Crystals of space group C2/c that contain sulfur: lattice parameter c and band gap

This table lists the lattice parameter c and band gap of 14 crystals of space group C2/c that contain sulfur, calculated with r2SCAN in the unnamed plane-wave code. These calculations do not indicate which of the crystals can actually be made. Some of the entries exist only on paper.

```
crystal   c (Å)  band gap (eV)
V2S5      5.916          0.317
ScAsS2    6.217          0.000
BaTiS4    5.701          1.602
Nb2S5     6.943          0.565
FeSO4F    7.343          1.501
ScPS2     6.164          0.000
ScSbS2    6.397          0.000
AuSbS3    7.517          0.000
ScBiS2    6.394          0.000
InAuS3    7.313          0.652
Ta2S5     6.718          0.628
MgH2SO5   7.510          6.448
NaMgAlS3  6.881          2.856
LaNbS4    6.217          0.787
```

Along the series V2S5 0.317 eV, Nb2S5 0.565 eV, Ta2S5 0.628 eV, in which one element is replaced by the next one down its group, the band gap increases at each step. Within the present data, the lattice parameter c gives little indication of the band gap. AuSbS3 and MgH2SO5 differ little in the lattice parameter c, at 7.517 Å and 7.510 Å, but their band gap, 0.000 eV and 6.448 eV, is distinctly different.